**Films with (010) faces: surface energy and mean nearest-neighbour distance**

Each row is one of 10 films with (010) faces, and the columns give its surface energy and mean nearest-neighbour distance as calculated with PET-OMat-S using UPET 0.3.1.

| crystal | crystal structure | film | surface energy (J/m²) | mean nearest-neighbour distance (Å) |
|---|---|---|---|---|
| Zr3CN2(010) | Immm | 9.2 Å | 1.217 | 2.24 |
| NiPdGe2(010) | P2_1/m | 7.0 Å | 1.119 | 2.38 |
| Ni2SiGe(010) | Pmc2_1 | 16.9 Å | 1.799 | 2.31 |
| AlGa2In2P5(010) | Cm | 4.0 Å | 0.541 | 2.36 |
| TiAl3CuPt(010) | Amm2 | 7.4 Å | 1.671 | 2.59 |
| Si2GeC(010) | Cm | 6.8 Å | 1.083 | 1.99 |
| ZrHf2MoC4(010) | C2/m | 4.9 Å | 3.035 | 2.17 |
| ZrTiO4(010) | P2_12_12 | 10.3 Å | 0.972 | 1.91 |
| FeNiB2(010) | P2_1/m | 7.5 Å | 2.807 | 1.93 |
| LiLa2RuO6(010) | P2_1/c | 5.8 Å | 1.054 | 1.99 |

Start with the extremes: the surface energy is highest for ZrHf2MoC4(010), at 3.035 J/m², and lowest for AlGa2In2P5(010), at 0.541 J/m². Knowing the mean nearest-neighbour distance of a crystal here tells you little about its surface energy. For ZrTiO4(010) the mean nearest-neighbour distance is 1.91 Å and the surface energy 0.972 J/m². For FeNiB2(010) these are 1.93 Å and 2.807 J/m²: nearly the same mean nearest-neighbour distance, clearly different surface energy.